Exercise: comparing electron affinity and band gap across films that contain magnesium

In this exercise we look at 10 films that contain magnesium. For each one, the electron affinity and band gap were calculated with r2SCAN, using VASP. The atomic positions and cell shapes were taken from a relaxation with PBE.

| crystal | crystal structure | film | electron affinity (eV) | band gap (eV) |
|---|---|---|---|---|
| MgGeO3(001) | C2/m | 11.9 Å | 4.4 | 3.15 |
| Mg5Zn2O7(110) | – | 10 Å, Zn at the surface | 4.3 | 1.59 |
| MgPbTeSe(11-20) | R3m | 6.4 Å | 3.8 | 1.01 |
| MgCdO2(110) | P4/mmm | 11.5 Å | 3.4 | 0.89 |
| Mg4ZnS5(100) | C2/m | 5.3 Å | 3.4 | 1.88 |
| MgSiN2(11-20) | P3m1 | 6.2 Å | 2.9 | 2.26 |
| MgTiN2(001) | Pnma | 3.6 Å | 2.6 | 2.24 |
| BaMgC2O6(11-20) | R-3m | 5.1 Å | 2.1 | 4.62 |
| MgH2(001) | rutile | 15.0 Å | 1.7 | 3.98 |
| CsMgCl3(11-20) | – | 7 Å, Cl at the surface | 1.5 | 5.63 |

Now compare band gap with electron affinity. On the whole, the crystals with a larger band gap are the ones whose electron affinity is smaller. A departure from this is found for MgGeO3(001) and MgCdO2(110). Although the band gap of MgGeO3(001) is larger (3.15 eV versus 0.89 eV), its electron affinity is larger (4.4 eV versus 3.4 eV).

The electron affinity ranges from 1.5 eV for CsMgCl3(11-20) up to 4.4 eV for MgGeO3(001). The 4 crystals that contain oxygen have a mean electron affinity of 3.5 eV. For the others, the mean is 2.6 eV.